Below are bulk modulus, lattice parameter a, Young's modulus and formation energy of 10 crystals of space group P-62m that contain nitrogen. All values were calculated in the unnamed code with PBEsol.

| crystal | bulk modulus (GPa) | a (Å) | Young's modulus (GPa) | formation energy (eV/atom) |
|---|---|---|---|---|
| Sc5GaN6 | 173 | 6.304 | 183.9 | −1.64 |
| Ta2VN3 | 327 | 5.081 | 470.8 | −1.30 |
| Hf2NbMo3N6 | 329 | 5.058 | 507.5 | −1.02 |
| Ta2MoN3 | 333 | 5.146 | 375.2 | −1.06 |
| Ta2RuN3 | 335 | 5.119 | 272.5 | −0.86 |
| Ta2WN3 | 338 | 5.153 | 376.8 | −1.02 |
| HfNb2Mo3N6 | 343 | 5.037 | 501.5 | −0.96 |
| NbVN2 | 343 | 4.918 | 564.8 | −1.30 |
| TaMo2N3 | 370 | 4.982 | 495.2 | −0.78 |
| TaW2N3 | 391 | 4.977 | 516.1 | −0.63 |

At 6.304 Å, the lattice parameter a of Sc5GaN6 is the largest lattice parameter a in the table. At 4.918 Å, that of NbVN2 is the smallest lattice parameter a. As the lattice parameter a rises, the Young's modulus mostly falls. Compared with TaMo2N3, Hf2NbMo3N6 has the larger lattice parameter a (5.058 Å against 4.982 Å), yet its Young's modulus of 507.5 GPa is higher than the 495.2 GPa of TaMo2N3. Likewise, Ta2WN3 has a larger lattice parameter a than Ta2RuN3 (5.153 Å against 5.119 Å), and its Young's modulus (376.8 GPa) is nonetheless higher than that of Ta2RuN3 (272.5 GPa). With lattice parameter a values of 5.081 Å and 5.119 Å, Ta2VN3 and Ta2RuN3 are close, yet their Young's modulus differs clearly: 470.8 GPa against 272.5 GPa.